**Density, bulk modulus and formation energy across crystals of space group Cm that contain oxygen**

Calculations with SevenNet-0 in SevenNet 0.13.0 supplied the density, bulk modulus and formation energy for the 8 crystals of space group Cm that contain oxygen listed here.

| crystal | density (g/cm³) | bulk modulus (GPa) | formation energy (eV/atom) |
|---|---|---|---|
| Sc2InBiO6 | 6.46 | 112 | -2.438 |
| Mg3ZnCdO5 | 4.18 | 111 | -2.079 |
| BaSrIn2O5 | 5.81 | 96 | -2.111 |
| GdYIn2O6 | 6.43 | 110 | -2.494 |
| Zr2HfNbO8 | 5.58 | 152 | -3.166 |
| Y2SiGeO7 | 4.21 | 129 | -2.947 |
| Li3AlGa2S5O | 3.17 | 55 | -1.150 |
| MgZnCd3O5 | 5.61 | 102 | -1.426 |

The highest bulk modulus in the table belongs to Zr2HfNbO8 (152 GPa), the lowest to Li3AlGa2S5O (55 GPa). Crystals with a higher bulk modulus tend, on the whole, to have a lower formation energy. The trend fails for Sc2InBiO6 against GdYIn2O6: Sc2InBiO6 leads in bulk modulus (112 GPa against 110 GPa), but its formation energy is higher (-2.438 eV/atom against -2.494 eV/atom).